**Crystals that contain boron: calculated Young's moduli**

For 7 crystals that contain boron, the table gives the Young's moduli as we calculate them with PBEsol, using the unnamed plane-wave code. The column of mean atomic masses needs no calculation, since the formula fixes it.

```
crystal   structure  mean atomic mass (u)  Young's modulus (GPa)
Al5BP6           Cm                  27.6                  134.4
InB2N3       Cmc2_1                  29.7                  383.7
AlGa2BP4         Pm                  37.6                  148.5
AgBF4          Cmcm                  32.4                   18.6
VWB4           Pmma                  46.3                  478.5
InBPN           R3m                  42.7                  191.8
HfTiB2       Pmn2_1                  62.0                  419.2
```

The Young's modulus tends to rise with the mean atomic mass: where the mean atomic mass is higher, the Young's modulus is mostly higher too. AlGa2BP4 and InB2N3 go against this tendency: AlGa2BP4 has the higher mean atomic mass (37.6 u against 29.7 u), yet its Young's modulus is lower, 148.5 GPa against 383.7 GPa. AgBF4 gives the lowest Young's modulus we find in this table, 18.6 GPa, while VWB4 gives the highest Young's modulus, 478.5 GPa.